Calculated mean nearest-neighbour distance and density of crystals of space group I4/m

For 16 crystals of space group I4/m, the mean nearest-neighbour distance and density were calculated with SevenNet-l3i5 using SevenNet. The results are tabulated below. The mean atomic mass column followed directly from each formula and was not calculated. Whether every crystal listed here can be synthesised was not established by the calculations. Some are known only as hypothetical structures.

| crystal | mean atomic mass (u) | mean nearest-neighbour distance (Å) | density (g/cm³) |
|---|---|---|---|
| VAu4 | 168 | 2.857 | 16.1 |
| NiPt4 | 168 | 2.727 | 18.9 |
| Ca2TaAlO6 | 38 | 2.033 | 5.6 |
| TiSnPb2O6 | 68 | 2.139 | 8.4 |
| Ga2Te5 | 111 | 2.736 | 5.6 |
| Ba2NbBiO6 | 67 | 2.218 | 6.8 |
| CoPt4 | 168 | 2.720 | 18.7 |
| Ca2NbBiO6 | 48 | 2.137 | 5.5 |
| SnPbO3 | 75 | 2.062 | 6.9 |
| Sr2ScVO6 | 37 | 2.076 | 4.8 |
| CuPb2TeO6 | 70 | 2.111 | 8.8 |
| CdSn4Se5 | 98 | 2.915 | 6.1 |
| Sr2MgWO6 | 48 | 2.102 | 6.2 |
| Sr2NbBiO6 | 57 | 2.173 | 6.2 |
| Au4W | 194 | 2.865 | 18.3 |
| Rb2KScF6 | 37 | 2.275 | 3.2 |

The density mostly rose with the mean atomic mass across the table. An exception appeared between Ga2Te5 and Ba2NbBiO6. The mean atomic mass was 111 u for Ga2Te5 and 67 u for Ba2NbBiO6, but the density was 5.6 g/cm³ and 6.8 g/cm³, so the density of Ga2Te5 was lower.

The volume per atom was 33.171 Å³ for Ga2Te5 and 16.319 Å³ for Ba2NbBiO6. Because density equals the mean atomic mass divided by the volume per atom, this difference made Ga2Te5 the less dense crystal despite its heavier atoms. Likewise, CdSn4Se5 showed the higher mean atomic mass (98 u, compared with 68 u for TiSnPb2O6), while its density was lower (6.1 g/cm³, compared with 8.4 g/cm³). Density is mean atomic mass divided by volume per atom. For CdSn4Se5 the heavier atoms were outweighed by a larger volume per atom, 26.938 Å³ compared with 13.306 Å³ for TiSnPb2O6, so CdSn4Se5 was the less dense of the two.